## Calculated minimum direct gaps for crystals that contain tin

We calculated the minimum direct gaps of 7 crystals that contain tin. The method was HSEsol. The program was the unnamed code. The results are collected in the table below. The crystal structures were relaxed before these calculations. This was done with another method, PBEsol. The mean atomic mass is not a calculated result. It follows directly from the chemical formula.

<table>
<tr><th>crystal</th><th>structure</th><th>mean atomic mass (u)</th><th>minimum direct gap (eV)</th></tr>
<tr><td>MgSnO3</td><td>R32</td><td>38.20</td><td>3.97</td></tr>
<tr><td>Sn2CO6</td><td>C2</td><td>38.38</td><td>3.42</td></tr>
<tr><td>SnO2</td><td>rutile</td><td>50.24</td><td>2.64</td></tr>
<tr><td>Zr2HfSnS2O6</td><td>Fmm2</td><td>53.31</td><td>3.15</td></tr>
<tr><td>BaSnO3</td><td>P6_3/mmc</td><td>60.81</td><td>3.52</td></tr>
<tr><td>ZnSnP2</td><td>I-42d</td><td>61.51</td><td>1.63</td></tr>
<tr><td>Cs2SnI6</td><td>Fm-3m</td><td>127.33</td><td>0.63</td></tr>
</table>

A pattern appears when we sort by minimum direct gap. As the minimum direct gap becomes larger, the mean atomic mass mostly becomes lower. Some crystals may break the pattern. Not every crystal follows this trend. Compare BaSnO3 with SnO2. BaSnO3 has the larger minimum direct gap of the two, 3.52 eV against 2.64 eV. Yet its mean atomic mass is higher, 60.81 u against 50.24 u. The minimum direct gap is largest for MgSnO3. Its value is 3.97 eV. The minimum direct gap is smallest for Cs2SnI6. Its value is 0.63 eV.